Young's modulus, volume per atom and maximum zone-centre phonon frequency without LO shift for a set of crystals with the rock-salt structure

In the following table, 7 crystals with the rock-salt structure are compared by their Young's modulus, volume per atom and maximum zone-centre phonon frequency without LO shift, each value calculated with r2SCAN+rVV10 in VASP.

```
crystal  Young's modulus (GPa)  volume per atom (Å³)  max. phonon at Γ, no LO shift (cm⁻¹)
TiN                        498                  9.47                                   531
ZrC                        420                 13.02                                   411
ZrSi                       132                 19.59                                   355
ScN                        407                 11.39                                   314
ZrAs                       173                 20.22                                   232
CdSe                        89                 22.74                                    99
SnSb                        80                 28.54                                    79
```

A tendency can be seen for the volume per atom to be smaller in crystals whose Young's modulus is higher. Compared with ScN, ZrC has the higher Young's modulus (420 GPa against 407 GPa). Even so, its volume per atom is larger: 13.02 Å³ against 11.39 Å³.